The table lists the lattice parameter a, formation energy and density of 9 crystals of the Cu3Au type, calculated with WC in Quantum ESPRESSO.

```json
[
  {"crystal": "TaIr3", "a (Å)": 3.89, "formation energy (eV/atom)": -0.69, "density (g/cm³)": 21.332},
  {"crystal": "TiPt3", "a (Å)": 3.91, "formation energy (eV/atom)": -0.88, "density (g/cm³)": 17.641},
  {"crystal": "TaRh3", "a (Å)": 3.86, "formation energy (eV/atom)": -0.63, "density (g/cm³)": 14.174},
  {"crystal": "TaRu3", "a (Å)": 3.86, "formation energy (eV/atom)": -0.18, "density (g/cm³)": 13.953},
  {"crystal": "TaPd3", "a (Å)": 3.93, "formation energy (eV/atom)": -0.34, "density (g/cm³)": 13.701},
  {"crystal": "CoTc3", "a (Å)": 3.74, "formation energy (eV/atom)": 0.03, "density (g/cm³)": 11.210},
  {"crystal": "Co3Tc", "a (Å)": 3.53, "formation energy (eV/atom)": 0.11, "density (g/cm³)": 10.394},
  {"crystal": "Al3Ag", "a (Å)": 4.04, "formation energy (eV/atom)": 0.01, "density (g/cm³)": 4.756},
  {"crystal": "Al3Cu", "a (Å)": 3.89, "formation energy (eV/atom)": -0.04, "density (g/cm³)": 4.078}
]
```

On the whole, the density fell as the formation energy rose, though not in every case. A counterexample was CoTc3 compared with Al3Cu. Its formation energy of 0.03 eV/atom exceeded the -0.04 eV/atom of Al3Cu, but its density of 11.210 g/cm³ was higher than the 4.078 g/cm³ of Al3Cu. Of all entries, the formation energy was highest for Co3Tc (0.11 eV/atom) and lowest for TiPt3 (-0.88 eV/atom).